## Calculated volume per atom, density and minimum direct gap of crystals of two elements

The table below lists the volume per atom, density and minimum direct gap of 10 crystals of two elements, calculated with r2SCAN+D3(BJ) in the unnamed code. The column for mean atomic mass requires no calculation of the kind described above. It is determined by the formula.

\begin{tabular}{lrrrr}
\hline
crystal & volume per atom (Å³) & mean atomic mass (u) & density (g/cm³) & minimum direct gap (eV) \\
\hline
BN (zinc blende) & 5.839 & 12 & 3.53 & 9.62 \\
V2O5 (Pmmn) & 12.438 & 26 & 3.47 & 2.40 \\
Se2C (C222\_1) & 20.465 & 57 & 4.60 & 1.04 \\
Se2C (Pbcn) & 29.697 & 57 & 3.17 & 2.37 \\
SnS2 (CdI2 type) & 23.014 & 61 & 4.40 & 2.24 \\
CdS (wurtzite) & 25.013 & 72 & 4.80 & 1.67 \\
InS (P-6m2) & 26.396 & 73 & 4.62 & 1.24 \\
GeSe2 (C222\_1) & 29.645 & 77 & 4.30 & 1.61 \\
InTe (R3m) & 35.957 & 121 & 5.60 & 0.77 \\
AuBr (I4\_1/amd) & 27.972 & 138 & 8.22 & 2.14 \\
\hline
\end{tabular}

On the whole, the mean atomic mass is higher where the volume per atom is larger, though the tendency is not strict. Se2C (Pbcn) and InS run against this tendency. Se2C (Pbcn) has the larger volume per atom of the two (29.697 Å³ against 26.396 Å³), yet its mean atomic mass is lower (57 u against 73 u). The volume per atom ranges from 5.839 Å³ for BN to 35.957 Å³ for InTe.